# Films that contain indium: minimum direct gap, electron affinity and ionisation energy

The minimum direct gap, electron affinity and ionisation energy tabulated here were calculated for 11 films that contain indium. The calculations used RPBE+D3 and were run in GPAW. The crystal structures were relaxed beforehand with PBEsol, a different method from the one used for the values here.

\begin{tabular}{lrrrrr}
\hline
crystal & crystal structure & film & minimum direct gap (eV) & electron affinity (eV) & ionisation energy (eV) \\
\hline
GaInSbN(11-20) & P3m1 & 7.7 Å & 0.38 & 4.07 & 4.292 \\
GaInAsN(11-20) & P3m1 & 7.5 Å & 0.67 & 4.31 & 4.973 \\
In2SbP(110) & – & 8 Å, Sb at the surface & 0.79 & 3.57 & 4.143 \\
InAs(110) & zinc blende & 8.6 Å & 0.94 & 3.88 & 4.822 \\
Al2In2PN3(010) & Cm & 7.0 Å & 1.17 & 4.10 & 5.268 \\
In3Au2I5(001) & – & 12 Å, Au at the surface & 1.30 & 3.96 & 5.129 \\
InP(110) & – & 8 Å, P at the surface & 1.40 & 3.76 & 5.161 \\
GaIn2Sb3(11-20) & P3m1 & 4.5 Å & 1.43 & 3.38 & 4.536 \\
InI(001) & – & 12 Å, In at the surface & 1.54 & 3.27 & 4.812 \\
In3Tl2I5(001) & – & 12 Å, Tl at the surface & 1.65 & 3.10 & 4.681 \\
K2In3I5(001) & – & 12 Å, K at the surface & 2.14 & 1.91 & 4.038 \\
\hline
\end{tabular}

The largest minimum direct gap in the table belongs to K2In3I5(001) (2.14 eV). The smallest minimum direct gap belongs to GaInSbN(11-20) (0.38 eV). The electron affinity and the minimum direct gap broadly move in opposite directions: entries whose electron affinity is larger mostly have a minimum direct gap that is smaller.

An exception is In3Au2I5(001) compared with In2SbP(110): although the electron affinity of In3Au2I5(001) is larger (3.96 eV against 3.57 eV), its minimum direct gap is larger (1.30 eV against 0.79 eV). If the table is divided according to whether the crystals contain iodine, the 4 that do have a mean minimum direct gap of 1.66 eV and the rest 0.97 eV.